Using PBE as implemented in GPAW 26.7.0, the effective electron mass, lattice parameter c and lattice parameter b of 12 crystals of space group Fmm2 were calculated. The results are shown below. Whether each of these crystals can actually be made is not decided by such calculations, and some exist only on paper.

| crystal | electron mass (mₑ) | c (Å) | b (Å) |
|---|---|---|---|
| Cs2Au2Br3Cl3 | 0.31 | 10.8867 | 11.69 |
| Cs2SnI3Cl3 | 0.42 | 11.6881 | 11.49 |
| Mg2Zn2TeSe3 | 0.14 | 11.9936 | 8.47 |
| Na2SnI3Br3 | 0.45 | 12.7396 | 12.02 |
| Al2Ga2Sb3As | 0.12 | 12.1752 | 8.63 |
| K2Au2I3Cl3 | 0.20 | 11.6069 | 11.50 |
| ZrSi3O8 | 0.74 | 14.0323 | 13.08 |
| Si3SnO8 | 0.83 | 13.7366 | 13.10 |
| Rb2Au2I3Cl3 | 0.19 | 11.4117 | 11.60 |
| Cs2Au2I3Br3 | 0.22 | 11.6957 | 12.00 |
| Cs2Au2IBr5 | 0.21 | 11.3701 | 11.87 |
| K2Au2I3Br3 | 0.19 | 11.7340 | 11.78 |

Si3SnO8 shows the largest effective electron mass in the table (0.83 mₑ), while the smallest belongs to Al2Ga2Sb3As (0.12 mₑ). As a rule, though with some exceptions, the crystals with the larger lattice parameters b also have the larger effective electron masses. K2Au2I3Br3 goes against this trend. Its lattice parameter b is larger than that of Cs2SnI3Cl3, 11.78 Å against 11.49 Å. Yet its effective electron mass is smaller, 0.19 mₑ against 0.42 mₑ.